## Results on densities of states near the Fermi level for crystals that contain tungsten

The table below lists the densities of states near the Fermi level of 9 crystals that contain tungsten, as calculated with LDA in GPAW. All calculations start from structures that had previously been relaxed with r2SCAN. The column for mean atomic mass requires no calculation, since it is determined by the formula.

| crystal | structure | DOS within 0.2 eV of the Fermi level (states/eV per atom) | mean atomic mass (u) |
|---|---|---|---|
| W2MoSi5Ge | Cm | 0.099 | 75.2 |
| TiWSiGe | Pmm2 | 0.437 | 83.1 |
| W7Mo | C2/m | 0.510 | 172.9 |
| Pt3W2Ge | Cm | 0.590 | 170.9 |
| WMo3C4 | Pmm2 | 0.208 | 65.0 |
| TlW2BiO6 | Pmm2 | 0.325 | 87.7 |
| Ta3WSi2 | Fmm2 | 0.746 | 130.5 |
| Ta2VWN4 | P3m1 | 0.259 | 81.6 |
| TiWSi2Ge2 | P4mm | 0.344 | 72.2 |

Among all entries, the density of states near the Fermi level is highest for Ta3WSi2, with 0.746 states/eV per atom, and lowest for W2MoSi5Ge, with 0.099 states/eV per atom. The table shows a tendency for mean atomic mass and density of states near the Fermi level to increase together, though not without exceptions. The comparison of W7Mo with Ta3WSi2 runs against this tendency. Although the mean atomic mass of W7Mo is higher, at 172.9 u compared with 130.5 u, its density of states near the Fermi level of 0.510 states/eV per atom is lower than the 0.746 states/eV per atom of Ta3WSi2. These calculations leave open whether all of the crystals can actually be made, and some of them have so far existed only on paper.